**Crystals that contain potassium compared by minimum direct gap and effective electron mass**

The following table collects calculated minimum direct gap and effective electron mass for 10 crystals that contain potassium. We obtain them with LDA in FLEUR. Before these calculations, the crystal structures were relaxed with PBEsol. We take the mean atomic mass from the chemical formula. No calculation is needed for it. The results do not tell us whether each of these crystals can be made. Some are known only on paper.

| crystal | minimum direct gap (eV) | electron mass (mₑ) | mean atomic mass (u) |
|---|---|---|---|
| KLaZr2O6 (Pmm2) | 3.39 | 0.684 | 46 |
| K2TeCl6 (Fm-3m) | 2.62 | 0.496 | 46 |
| K2TaSbO6 (Fm-3m) | 2.58 | 0.363 | 48 |
| K2HgF4 (I4/mmm) | 3.25 | 0.664 | 51 |
| KLaS2 (R-3m) | 2.69 | 0.657 | 61 |
| K3BaSe2Cl (P4/mmm) | 0.85 | 0.325 | 64 |
| K2Te (antifluorite) | 2.11 | 0.281 | 69 |
| K3BaSe2Br (P4/mmm) | 0.81 | 0.310 | 70 |
| K3BaSe2I (P4/mmm) | 0.83 | 0.310 | 77 |
| KLaTe2 (R-3m) | 2.01 | 0.539 | 108 |

- The minimum direct gap ranges from 0.81 eV for K3BaSe2Br to 3.39 eV for KLaZr2O6.
- In most cases, a crystal with a larger minimum direct gap also shows a larger effective electron mass.
- The tendency does not hold for K2TaSbO6 and KLaTe2. Although K2TaSbO6 has a larger minimum direct gap (2.58 eV against 2.01 eV), its effective electron mass is smaller than that of KLaTe2 (0.363 mₑ against 0.539 mₑ).
- Another exception comes from K2Te and K3BaSe2Cl. The minimum direct gap of K2Te is larger (2.11 eV versus 0.85 eV), yet K2Te has a smaller effective electron mass than K3BaSe2Cl, with 0.281 mₑ compared with 0.325 mₑ.
- If we average over the 3 crystals that contain selenium, we obtain a minimum direct gap of 0.83 eV. The remaining crystals give 2.66 eV.
- The series K3BaSe2Cl 0.85 eV, K3BaSe2Br 0.81 eV, K3BaSe2I 0.83 eV replaces one element by heavier members of its group, and the minimum direct gap follows no single direction.